# Crystals that contain nitrogen: calculated band gaps

The following values of band gaps were obtained from LDA calculations in GPAW for 15 crystals that contain nitrogen. The structures entering these calculations were taken from an earlier relaxation with PBEsol. The mean atomic masses are obtained from the formulas, not from the calculations.

| crystal | structure | mean atomic mass (u) | band gap (eV) |
|---|---|---|---|
| Ga3AlN4 | P-43m | 37 | 2.5 |
| Si4GePbN8 | Pm | 36 | 1.5 |
| ScGaN2 | R-3m | 36 | 1.3 |
| YAl2Ga2InN6 | P1 | 40 | 1.9 |
| ScGa3In2N6 | Pm | 47 | 0.3 |
| GaAlN2 | F-43m | 31 | 2.9 |
| Mn3N | P-6m2 | 45 | 0.0 |
| Ge3N4 | Fd-3m | 39 | 2.1 |
| Sc2InN3 | P-3m1 | 41 | 0.9 |
| Al2Ga5InN8 | I-4m2 | 39 | 1.9 |
| AlGa2N3 | Cmc2_1 | 35 | 2.8 |
| Ga3AsPN | Imm2 | 55 | 0.0 |
| InBAsN | R3m | 54 | 0.0 |
| Hf2MoN3 | P-3m1 | 82 | 0.0 |
| Si2N2O | Cmc2_1 | 20 | 4.9 |

On the whole, a higher mean atomic mass goes together with a smaller band gap in this table. The tendency does not hold for every pair. For Ge3N4, the mean atomic mass is higher than for Si4GePbN8 (39 u and 36 u), but the band gap is larger (2.1 eV and 1.5 eV).